Computed values of volume per atom and minimum optical phonon frequency for crystals that contain titanium

Listed here are 18 crystals that contain titanium together with their volume per atom and minimum optical phonon frequency, each value having been calculated at the EAM level in LAMMPS.

```
crystal   structure  volume per atom (Å³)  min. optical phonon at Γ (cm⁻¹)
ZrTi2        P6/mmm                  19.5                              -65
Ti5Ta         P-62m                  17.8                               93
TiAg         P4/nmm                  17.7                               84
TiAu4          I4/m                  17.4                               71
TiAl         P4/mmm                  16.7                              272
TiTaW2         Pmmm                  16.7                               97
TiAl2          Cmmm                  16.6                              202
TiTaMo2        Pmmm                  16.6                              113
Ti2CuAg        P3m1                  16.5                               65
TiW2           Fmmm                  16.4                              100
Ti2Al3Cu         Cm                  16.3                              116
TiTaW6         Pmmm                  16.2                              110
TiMo3        P4/mmm                  15.9                              152
TiPt2          Cmmm                  15.7                               79
Ti4NiCu5     P4/mmm                  14.1                               76
TiCo2Pd        P4mm                  13.7                              127
Ti2TaCo6       C222                  13.2                              -75
TiNi9Mo2        R3m                  12.0                              -35
```

The values of the minimum optical phonon frequency and the volume per atom vary independently of each other in this table, as far as can be seen. A mean minimum optical phonon frequency of 197 cm⁻¹ is found for the 3 entries that contain aluminium, against 66 cm⁻¹ for the rest of the table.

By the usual convention, the table reports imaginary phonon frequencies as negative values, so any negative entry marks the structure as unstable in this form.